For 12 crystals that contain tin, the minimum direct gap, elastic constant C44, elastic constant C13 and elastic constant C33 were computed at the PBEsol level with the unnamed code. The table gives the results.

```
crystal    structure  minimum direct gap (eV)  C44 (GPa)  C13 (GPa)  C33 (GPa)
ZnSnO3           R-3                      1.5         28      99.03        213
ZrTiSn2O6        R3m                      2.2         30      69.99        159
Si4SnC5          I-4                      2.1        207     129.80        351
Ti2GeSnO6     P4/mmm                      1.4         77     125.17        330
Hf2SnPbO6     P4/mmm                      2.0         65      90.81        348
MoSiSn        P3_212                      0.4        103     109.46        339
HfSnS4           I-4                      1.6         11      13.69         29
Si4SnC5        I-4m2                      1.1        192     130.38        340
MgSnO3           R32                      2.4         79      94.48        260
GaAgSnS4         I-4                      1.3         26      30.49         52
Li2BeSnS4        I-4                      2.5         34      40.64         63
SnO2          P3_221                      1.8          1       7.55         41
```

The table shows a tendency for the elastic constant C13 to rise along with the elastic constant C44. Compare Hf2SnPbO6 and ZnSnO3: the elastic constant C44 is 65 GPa for Hf2SnPbO6 and 28 GPa for ZnSnO3, while the elastic constant C13 is 90.81 GPa and 99.03 GPa. Against the tendency, the elastic constant C13 of Hf2SnPbO6 is lower.